Calculated values for cadmium-doped crystals that contain phosphorus, substitution energy, distance to the site's neighbours and change in volume per atom

This memo covers 9 cadmium-doped crystals that contain phosphorus. Their substitution energy, distance to the site's neighbours and change in volume per atom come from PBE calculations run in VASP and are given in the table that follows.

```
crystal    crystal structure                                                              defect  substitution energy (eV)  mean distance to neighbours (Å)  change in volume (%)
GaIn2As2P               Imm2                                          Cd-doped, cell of 30 atoms                       0.8                            2.632                 -0.69
In3AsP2                 P3m1                                          Cd-doped, cell of 24 atoms                       0.8                            2.622                 -0.61
AlIn5P6                   Pm                                          Cd-doped, cell of 24 atoms                       1.0                            2.560                 -0.23
In4AsP3                  R3m                                          Cd-doped, cell of 32 atoms                       0.9                            2.583                 -0.16
In2AsP                   R3m  Cd-doped, +3% biaxial strain in the (0001) plane, cell of 28 atoms                       0.9                            2.666                  0.18
GaBP2                  P-4m2                                          Cd-doped, cell of 32 atoms                       1.7                            2.442                  1.03
Au2P3                   C2/m                                          Cd-doped, cell of 30 atoms                       0.6                            2.514                  1.04
Al3GaAsP3               Pmm2                                          Cd-doped, cell of 32 atoms                       1.6                            2.550                  1.30
AlGa2PN2                  Cm                                          Cd-doped, cell of 24 atoms                       1.1                            2.331                  1.78
```

Sorting by change in volume per atom and by distance to the site's neighbours gives broadly opposite orders, since crystals with a larger change in volume per atom tend to have a smaller distance to the site's neighbours. Cd-doped In2AsP and Cd-doped In3AsP2 go against this tendency. The change in volume per atom of Cd-doped In2AsP (0.18 %) is larger than that of Cd-doped In3AsP2 (-0.61 %), yet its distance to the site's neighbours (2.666 Å) is larger than the distance to the site's neighbours of Cd-doped In3AsP2 (2.622 Å).

Cd-doped Al3GaAsP3 and Cd-doped GaBP2 form a further exception. Cd-doped Al3GaAsP3 has 1.30 % for its change in volume per atom and Cd-doped GaBP2 has 1.03 %, so the change in volume per atom of Cd-doped Al3GaAsP3 is larger. Even so, Cd-doped Al3GaAsP3 has a distance to the site's neighbours of 2.550 Å, which is larger than the 2.442 Å of Cd-doped GaBP2. Group the rows into the 5 crystals that contain indium and the rest. The first group has a mean distance to the site's neighbours of 2.613 Å, the second a mean of 2.459 Å. The largest distance to the site's neighbours in the table belongs to Cd-doped In2AsP, and the smallest distance to the site's neighbours belongs to Cd-doped AlGa2PN2. The defects are neutral, and their energies are for atoms exchanged with the pure elements.